Using VASP at the r2SCAN level, we obtained the band gap and mean nearest-neighbour distance of 16 crystals of space group Cccm, as listed below. Unlike the other columns, the mean atomic mass is obtained from the formula rather than from the calculations.

| crystal | mean atomic mass (u) | band gap (eV) | mean nearest-neighbour distance (Å) |
|---|---|---|---|
| HfNiRuSi2 | 78.88 | 0.0 | 2.40 |
| SrIn2Se4 | 90.45 | 2.2 | 2.68 |
| Mo | 95.95 | 0.0 | 2.67 |
| Ga2PbTe4 | 122.44 | 1.0 | 2.75 |
| HfFeNiSi2 | 69.84 | 0.0 | 2.34 |
| SrGa2Se4 | 77.56 | 2.2 | 2.53 |
| BaGa2Te4 | 112.45 | 0.9 | 2.77 |
| YSc2AlN4 | 32.73 | 0.8 | 2.19 |
| Sc2GeS4 | 41.54 | 1.1 | 2.57 |
| HfCoNiSi2 | 70.46 | 0.0 | 2.35 |
| BeS2 | 24.38 | 1.4 | 2.09 |
| Nb | 92.91 | 0.0 | 2.83 |
| SrGa2Te4 | 105.35 | 0.8 | 2.76 |
| ScGeBiTe4 | 119.57 | 0.0 | 2.96 |
| CaGa2Te4 | 98.56 | 0.6 | 2.74 |
| SrAl2Se4 | 65.35 | 3.7 | 2.51 |

ScGeBiTe4 shows the largest mean nearest-neighbour distance in the set, 2.96 Å, and BeS2 the smallest, 2.09 Å. With few exceptions, the mean nearest-neighbour distance is larger where the mean atomic mass is higher. One departure from this trend involves HfNiRuSi2 and Sc2GeS4: although the mean atomic mass of HfNiRuSi2 is higher (78.88 u versus 41.54 u), its mean nearest-neighbour distance, 2.40 Å, is smaller than that of Sc2GeS4, 2.57 Å. Moving down the group in the series SrAl2Se4 2.51 Å, SrGa2Se4 2.53 Å, SrIn2Se4 2.68 Å, the mean nearest-neighbour distance rises at every step.

Calculations of this kind do not show whether all of these crystals can be made, and some of them exist only on paper.